**Elastic constant C33 and minimum optical phonon frequency in crystals of space group P3m1**

The table lists the elastic constant C33 and minimum optical phonon frequency of 17 crystals of space group P3m1. All values were calculated with SevenNet-0 in SevenNet 0.13.0.

| crystal | C33 (GPa) | min. optical phonon at Γ (cm⁻¹) |
|---|---|---|
| Al2Ga3InP6 | 120.30 | 40 |
| Zn3BeS4 | 137.45 | 60 |
| TaVN2 | 503.21 | 34 |
| CuAgCl2 | 76.74 | 29 |
| Al6CoPt3 | 195.57 | 44 |
| Si5Ge2PbC4 | 62.65 | 19 |
| ZnSnO2 | 40.03 | 52 |
| Fe8ReW3 | 407.42 | 34 |
| Al3Sb2As | 93.14 | 50 |
| Zn2Cd2TeSe3 | 78.22 | 28 |
| ZrWN | 314.04 | 99 |
| Cd2AsCl | 26.17 | 37 |
| Hf2AlCu | 123.45 | 52 |
| GaB3Sb2As2 | 171.48 | 42 |
| Si5Ge6C | 144.33 | 46 |
| Al2GaSb2As | 87.67 | 46 |
| BaSnCO | 116.08 | 66 |

ZrWN has the highest minimum optical phonon frequency in the table, 99 cm⁻¹. Si5Ge2PbC4 has the lowest minimum optical phonon frequency, 19 cm⁻¹. The minimum optical phonon frequency does not predict the elastic constant C33 here. No clear tendency is visible.